For 8 crystals with the zinc-blende structure, the table shows the transverse speed of sound, lattice parameter a, Poisson's ratio and longitudinal speed of sound. These were obtained from PBEsol+D3 calculations in SIESTA 5.4.2.

```json
[
  {"crystal": "InSb", "transverse speed of sound (km/s)": 1.90, "a (Å)": 6.5104, "Poisson's ratio": 0.3035, "longitudinal speed of sound (km/s)": 3.58},
  {"crystal": "GaAs", "transverse speed of sound (km/s)": 2.84, "a (Å)": 5.6695, "Poisson's ratio": 0.2509, "longitudinal speed of sound (km/s)": 4.92},
  {"crystal": "InP", "transverse speed of sound (km/s)": 2.58, "a (Å)": 5.8817, "Poisson's ratio": 0.2946, "longitudinal speed of sound (km/s)": 4.78},
  {"crystal": "InAs", "transverse speed of sound (km/s)": 2.13, "a (Å)": 6.0761, "Poisson's ratio": 0.3104, "longitudinal speed of sound (km/s)": 4.07},
  {"crystal": "ZnO", "transverse speed of sound (km/s)": 1.77, "a (Å)": 4.5400, "Poisson's ratio": 0.4341, "longitudinal speed of sound (km/s)": 5.19},
  {"crystal": "GaN", "transverse speed of sound (km/s)": 4.05, "a (Å)": 4.4979, "Poisson's ratio": 0.2654, "longitudinal speed of sound (km/s)": 7.17},
  {"crystal": "MgO", "transverse speed of sound (km/s)": 3.78, "a (Å)": 4.5906, "Poisson's ratio": 0.3504, "longitudinal speed of sound (km/s)": 7.87},
  {"crystal": "GaSb", "transverse speed of sound (km/s)": 2.39, "a (Å)": 6.1151, "Poisson's ratio": 0.2486, "longitudinal speed of sound (km/s)": 4.12}
]
```

The lattice parameter a of InSb is 6.5104 Å, the largest in the table. The lattice parameter a of GaN is 4.4979 Å, the smallest. In most cases, a higher longitudinal speed of sound goes with a smaller lattice parameter a. Compare MgO with ZnO. The longitudinal speed of sound is higher for MgO (7.87 km/s) than for ZnO (5.19 km/s). Still, the lattice parameter a of MgO is larger, at 4.5906 Å against 4.5400 Å. The 3 crystals that contain indium have a mean lattice parameter a of 6.1561 Å. For the others, the mean is 5.0826 Å. Along InP 5.8817 Å, InAs 6.0761 Å, InSb 6.5104 Å, one element is replaced by the next one down its group. Each step raises the lattice parameter a.